## The calculated density and volume per atom of a set of crystals that contain sulfur

Using PBE in VASP 6.6.1, we calculated the density and volume per atom of 16 crystals that contain sulfur, and the results are collected in the table below. Mean atomic masses come straight from the formulae rather than from the calculations.

```
crystal,structure,mean atomic mass (u),density (g/cm³),volume per atom (Å³)
Sn2Bi2S,P4/mmm,137.5,4.51,50.58
Cd4Se3S,P-43m,89.8,5.16,28.90
Ge2Sb2S,Cmmm,84.2,5.71,24.46
Pd2S,Pnnm,81.6,8.35,16.23
Cd4S3,P-43m,78.0,5.19,24.96
SbS3,ReO3 type,54.5,2.80,32.36
BiS7,P-3m1,54.2,3.64,24.69
ZrFeS3,cubic perovskite,48.6,4.72,17.13
TeS2F2,I4/mmm,45.9,4.61,16.56
Mg2CdS3,P-3m1,42.9,3.78,18.83
BeCdS4,P4,41.6,2.75,25.16
Ti5Si2S,I4/mcm,40.9,4.54,14.99
AlGeS6,Fm-3m,36.5,3.58,16.93
Mg3ZnS4,C2,33.3,3.15,17.58
Be3S5,P1,23.4,2.33,16.71
C4S,I-43m,16.0,2.97,8.95
```

On the whole, crystals with a higher density also have a higher mean atomic mass, though the rule is not strict. One pair that breaks the pattern is Ti5Si2S and SbS3. Although Ti5Si2S has a higher density (4.54 g/cm³, compared with 2.80 g/cm³ for SbS3), its mean atomic mass is lower (40.9 u, compared with 54.5 u). One might expect the crystal with heavier atoms to be denser, but SbS3 is less dense than Ti5Si2S. Its atoms occupy 32.36 Å³ each, against 14.99 Å³, and since density is mass per volume, that difference decides the matter. For density, Pd2S sits at the upper end of the table with 8.35 g/cm³ and Be3S5 at the lower end with 2.33 g/cm³. Sn2Bi2S (4.51 g/cm³) and Ti5Si2S (4.54 g/cm³) are a near match in density. In mean atomic mass, however, they stand well apart, at 137.5 u and 40.9 u. With PBE, crystals generally come out slightly too large, and their densities correspondingly slightly too low.